### Minimum direct gap, surface energy and ionisation energy of films with (10-10) faces

This entry records minimum direct gap, surface energy and ionisation energy for 7 films with (10-10) faces. None of the values are measured: each comes from an r2SCAN+D3(BJ) calculation in the unnamed code.

```
crystal            crystal structure    film  minimum direct gap (eV)  surface energy (J/m²)  ionisation energy (eV)
H4NF(10-10)                   P6_3mc  11.3 Å                      6.5                   0.23                   7.097
Li2SnF6(10-10)                 P-31m  17.5 Å                      6.4                   0.49                   9.339
AlCuO2(10-10)               P6_3/mmc   9.9 Å                      2.4                   1.42                   4.815
In6SbAs2P3(10-10)               P31m   6.5 Å                      1.6                   0.69                   5.379
Mg2SnS3(10-10)                 P-3m1  16.4 Å                      1.1                   0.87                   3.937
CdCN2(10-10)                    R-3m   6.1 Å                      0.8                   0.93                   5.403
ScInN2(10-10)                   R-3m   3.8 Å                      0.6                   2.13                   4.435
```

Of the crystals listed, H4NF(10-10) has the largest minimum direct gap, at 6.5 eV, whilst ScInN2(10-10) has the smallest, at 0.6 eV. Where the minimum direct gap is larger, the surface energy is mostly lower, though not in every case. Compare AlCuO2(10-10) and Mg2SnS3(10-10). Although AlCuO2(10-10) has the larger minimum direct gap (2.4 eV, with 1.1 eV for Mg2SnS3(10-10)), its surface energy is higher, at 1.42 J/m² against 0.87 J/m².